For each of 8 films that contain nitrogen, the table shows the surface energy, work function and mean nearest-neighbour distance. These figures were computed with PBEsol, using the unnamed plane-wave code.

```
crystal          crystal structure    film  surface energy (J/m²)  work function (eV)  mean nearest-neighbour distance (Å)
Ti2N(100)                 I4_1/amd   4.1 Å                  2.039                 3.4                                2.043
HfN(001)                 rock salt   4.5 Å                  1.741                 2.9                                2.221
CdCN2(10-10)                  R-3m   5.1 Å                  0.949                 4.7                                1.451
HfTiN(010)                    Cmmm  15.0 Å                  2.851                 3.6                                2.115
Y4HfN5(110)                   I4/m   5.3 Å                  1.899                 2.3                                2.211
Ta2N(10-10)                  P-31m  18.2 Å                  3.175                 4.1                                2.113
Ta2W2CN3(11-20)               P3m1   7.3 Å                  3.077                 4.6                                2.104
TaMoN(110)                  P4/nmm  10.8 Å                  2.583                 3.9                                2.130
```

Where the mean nearest-neighbour distance is larger, the work function is mostly smaller. Compare Ta2N(10-10) with Ti2N(100). With 2.113 Å against 2.043 Å, Ta2N(10-10) has the larger mean nearest-neighbour distance. Its work function, however, is larger, at 4.1 eV against 3.4 eV.